The table lists bulk modulus and maximum zone-centre phonon frequency without LO shift for 7 crystals of space group R3m. I calculated every value with RPBE, running SIESTA.

```
crystal	bulk modulus (GPa)	max. phonon at Γ, no LO shift (cm⁻¹)
MgHgTeSe	35.66	271.95
Li3GaIn	30.89	359.87
ZnHgSeS	56.36	287.60
CsLaNF	45.17	397.52
MgSnAs2	38.79	297.69
Mg2Zn3Cd2Se7	48.90	307.99
ZnHgTeSe	37.73	186.68
```

CsLaNF has the highest maximum zone-centre phonon frequency without LO shift in the table, at 397.52 cm⁻¹, and ZnHgTeSe the lowest, at 186.68 cm⁻¹. For these crystals, the maximum zone-centre phonon frequency without LO shift does not follow the bulk modulus in any obvious way.